Table of formation energy, density and mean nearest-neighbour distance for crystals of space group I-4m2

For 12 crystals of space group I-4m2, the formation energy, density and mean nearest-neighbour distance given below were calculated with PBEsol using ABINIT 10.8.3. The mean atomic mass is given by the composition alone and requires no calculation of the crystal.

| crystal | formation energy (eV/atom) | density (g/cm³) | mean nearest-neighbour distance (Å) | mean atomic mass (u) |
|---|---|---|---|---|
| Al2InAsP2 | −0.398 | 3.71 | 2.42 | 51 |
| MgZn2Se2S | −0.875 | 4.26 | 2.41 | 58 |
| Y2VPO8 | −3.117 | 4.29 | 1.74 | 32 |
| CaGaCuP2 | −0.523 | 4.44 | 2.56 | 47 |
| SrGaCuP2 | −0.583 | 5.04 | 2.58 | 57 |
| GaIn2As2P | −0.223 | 5.24 | 2.51 | 80 |
| BaGaCuP2 | −0.615 | 5.56 | 2.60 | 67 |
| InSi | 0.364 | 5.75 | 2.76 | 71 |
| GeBi2S4 | −0.263 | 6.13 | 2.72 | 88 |
| GeBi2Se4 | −0.227 | 7.12 | 2.82 | 115 |
| ZrNiRuSi2 | −0.842 | 7.14 | 2.43 | 61 |
| NaLu2CuO4 | −2.514 | 8.33 | 2.21 | 63 |

The formation energy and the mean nearest-neighbour distance tend to rise together in this table. Al2InAsP2 has a higher formation energy than BaGaCuP2 (−0.398 eV/atom against −0.615 eV/atom), yet its mean nearest-neighbour distance is smaller, at 2.42 Å against 2.60 Å.

The mean nearest-neighbour distance ranges from 1.74 Å for Y2VPO8 to 2.82 Å for GeBi2Se4. Along the series CaGaCuP2 2.56 Å, SrGaCuP2 2.58 Å, BaGaCuP2 2.60 Å, in which a single element descends one group, each step gives a higher value of the mean nearest-neighbour distance.